The table collects PBE results from Quantum ESPRESSO 7.5 for the density, formation energy and lattice parameter a of 8 crystals of space group P-3m1 that contain boron. Unlike the other columns, the mean atomic mass comes directly from the formula rather than from the calculations.

```
crystal    mean atomic mass (u)  density (g/cm³)  formation energy (eV/atom)   a (Å)
LiCuSi2B2                  24.7              3.3                        0.15  3.4196
LiAgSi2B2                  32.1              3.9                        0.14  3.4300
Sc2BN3                     23.8              4.2                       −0.74  3.0210
LiAuSi2B2                  46.9              5.8                        0.18  3.4449
Zr4Mo2BN                   72.7              7.3                       −0.30  3.2464
Mo4BP2C                    58.6              7.6                       −0.31  3.1992
Nb4BTe2C                   81.2              8.1                       −0.45  3.4839
Co3B                       46.9              8.1                        0.07  2.5734
```

The data show a broad trend in which the mean atomic mass is higher where the density is higher. The tendency does not hold for Co3B and Zr4Mo2BN. With a density of 8.1 g/cm³, Co3B exceeds Zr4Mo2BN (7.3 g/cm³) in this respect, but its mean atomic mass of 46.9 u is lower than that of Zr4Mo2BN, which is 72.7 u. Compared with Co3B, Zr4Mo2BN has heavier atoms but also more room per atom (16.457 Å³ against 9.607 Å³). Because density is the mean atomic mass divided by the volume per atom, the larger volume makes Zr4Mo2BN the less dense of the two. Crystals that contain silicon, 3 in number, reach a mean density of 4.3 g/cm³, while the others reach 7.1 g/cm³. Along LiCuSi2B2 3.3 g/cm³, LiAgSi2B2 3.9 g/cm³, LiAuSi2B2 5.8 g/cm³, one element descends its group and the density rises with each step.